This table gives 8 crystals of space group Immm that contain silicon with their density of states near the Fermi level, density, lattice parameter b and mean nearest-neighbour distance, calculated in the unnamed code with HSE06.

| crystal | DOS within 0.2 eV of the Fermi level (states/eV per atom) | density (g/cm³) | b (Å) | mean nearest-neighbour distance (Å) |
|---|---|---|---|---|
| Nb2CoSi2 | 0.436 | 7.2 | 5.014 | 2.39 |
| Nb2NiSi2 | 0.190 | 7.1 | 5.029 | 2.41 |
| Nb2CuSi2 | 0.354 | 7.0 | 5.156 | 2.45 |
| Nb2PtSi2 | 0.274 | 9.6 | 5.214 | 2.47 |
| Hf2AlSi2 | 0.348 | 8.8 | 5.598 | 2.56 |
| Sc2AlSi2 | 0.360 | 3.3 | 5.474 | 2.57 |
| Zr2AlSi2 | 0.358 | 5.2 | 5.607 | 2.57 |
| Lu2AlSi2 | 0.348 | 7.5 | 5.595 | 2.63 |

The lattice parameter b of Zr2AlSi2, 5.607 Å, is the largest in the table. That of Nb2CoSi2, 5.014 Å, is the smallest. Mean nearest-neighbour distance tends to be larger where lattice parameter b is larger. One exception: the lattice parameter b of Hf2AlSi2 is larger than that of Sc2AlSi2, 5.598 Å against 5.474 Å, yet its mean nearest-neighbour distance, 2.56 Å, is smaller than 2.57 Å. For the 4 crystals that contain niobium, mean lattice parameter b is 5.103 Å. For all others it is 5.569 Å.